We calculated the defect formation energy and gap between filled and empty levels of 12 point defects in crystals that contain aluminium. The method was r2SCAN. The program was VASP. The results are collected in the table below.

```
crystal       crystal structure                                               defect  defect formation energy (eV)  gap between filled and empty levels (eV)
GaAlN2                     P3m1           Al vacancy (site 1 of 2), cell of 31 atoms                           9.0                                      0.49
AlGaB4N6                     Cm            N vacancy (site 6 of 6), cell of 35 atoms                           5.4                                      0.20
Al5AsP4                    Imm2  Al vacancy (next to 1 As and 3 P), cell of 29 atoms                           5.2                                      0.21
Al4As3P                   P-43m                         Al vacancy, cell of 31 atoms                           4.8                                      0.17
AlGa2As3                 Cmc2_1                         Al vacancy, cell of 23 atoms                           4.1                                      0.00
Al2Ga3Sb3As2                R3m   Sb-on-Al antisite (next to 4 Sb), cell of 30 atoms                           2.2                                      0.00
Al3In3Sb5As                Pmm2    Sb-on-In antisite (site 3 of 3), cell of 24 atoms                           1.9                                      0.05
InAlN2                     P3m1                    Li interstitial, cell of 37 atoms                           1.3                                      0.00
Al2GaSb2As                 Imm2                  Sb-on-As antisite, cell of 30 atoms                           0.6                                      0.92
AlGaInAs3                  Imm2                    Li interstitial, cell of 31 atoms                           0.3                                      0.00
AlGa5As3P3                   Pm                     F interstitial, cell of 25 atoms                          -2.0                                      0.00
AlGa2InO6                    R3                  Al-on-In antisite, cell of 40 atoms                          -3.4                                      3.39
```

The table contains 8 crystals that contain arsenic. For these, the mean gap between filled and empty levels comes to 0.17 eV. For all others it comes to 1.02 eV. The gap between filled and empty levels does not rise or fall in any clear way with the defect formation energy. For these crystals, the two seem unrelated. Each defect is neutral. Any atom that is added or removed is exchanged with its pure element.